The table lists the mean nearest-neighbour distance and Debye temperature of 12 crystals that contain tungsten, calculated with PET-OMAD-S in UPET. No calculation is involved in the mean atomic mass. It is fixed by the formula.

<table>
<tr><th>crystal</th><th>mean atomic mass (u)</th><th>mean nearest-neighbour distance (Å)</th><th>elastic Debye temperature (K)</th></tr>
<tr><td>MgCdW2O6 (Pmn2_1)</td><td>60.04</td><td>2.0173</td><td>457.02</td></tr>
<tr><td>WMo2Si6 (C222)</td><td>60.47</td><td>2.5526</td><td>586.75</td></tr>
<tr><td>V2WP3 (P-62c)</td><td>63.11</td><td>2.3851</td><td>569.93</td></tr>
<tr><td>Ta3V2WC6 (P-6)</td><td>75.05</td><td>2.0803</td><td>493.46</td></tr>
<tr><td>WMoN2 (Pmm2)</td><td>76.95</td><td>2.1645</td><td>470.85</td></tr>
<tr><td>RuWSi2 (Heusler)</td><td>85.27</td><td>2.5772</td><td>356.32</td></tr>
<tr><td>V2RuW (Heusler)</td><td>96.70</td><td>2.6056</td><td>441.18</td></tr>
<tr><td>HfWN2 (Cm)</td><td>97.59</td><td>2.1870</td><td>502.22</td></tr>
<tr><td>WSnTe2Se2 (P-1)</td><td>119.28</td><td>2.6307</td><td>159.20</td></tr>
<tr><td>Ti4W5 (P-3m1)</td><td>123.41</td><td>2.6490</td><td>219.49</td></tr>
<tr><td>W5Mo4 (P-3m1)</td><td>144.78</td><td>2.7194</td><td>353.92</td></tr>
<tr><td>VW3 (Fm-3m)</td><td>150.62</td><td>2.6933</td><td>331.06</td></tr>
</table>

Crystals with a higher Debye temperature tend to have a lower mean atomic mass. The trend does not hold for HfWN2 compared with MgCdW2O6. With a Debye temperature of 502.22 K against 457.02 K, HfWN2 still has the higher mean atomic mass, 97.59 u against 60.04 u.